The table below lists 14 crystals that contain iodine together with their Poisson's ratio, mean nearest-neighbour distance, Debye temperature and elastic constant C44, all of which were calculated with PET-MAD-S 1.6 in UPET 0.3.1.

```
crystal	Poisson's ratio	mean nearest-neighbour distance (Å)	elastic Debye temperature (K)	C44 (GPa)
ZnCdAsI (R3m)	0.3146	2.529	164	8
K2SnI6 (Fm-3m)	0.3204	3.141	103	8
Li3AuI4 (I4/mmm)	0.2977	2.933	164	10
CsGeI2Br (P4/mmm)	0.2597	3.110	157	10
InI (CsCl type)	0.3132	3.660	122	7
CuI (zinc blende)	0.3462	2.603	183	24
Ca3AsI3 (Pm-3m)	0.2336	3.112	230	15
CaIF (P4/nmm)	0.2604	2.671	246	14
Li3SI (R3)	0.2651	2.516	266	13
ScV2IN2 (P-6m2)	0.2841	2.146	473	48
CsGeI2F (P4/mmm)	0.2693	2.861	180	14
Cs2CdPbI6 (Fm-3m)	0.3156	3.267	116	6
Ca3PI3 (Pm-3m)	0.2265	3.088	248	17
Na2CuSbI6 (P4/m)	0.3725	2.999	124	7
```

Crystals with a higher Debye temperature tend to have a higher elastic constant C44 as well, although this is a tendency rather than a strict rule. A counterexample is provided by Li3SI, whose Debye temperature of 266 K is higher than the 183 K of CuI, while its elastic constant C44 (13 GPa) is nevertheless lower than the 24 GPa of CuI. ScV2IN2 stands out with an elastic constant C44 of 48 GPa, the highest in the table, while the elastic constant C44 of Cs2CdPbI6, at 6 GPa, is the lowest. These calculations cannot tell us whether each of the crystals can be made, and some of them have so far existed only on paper.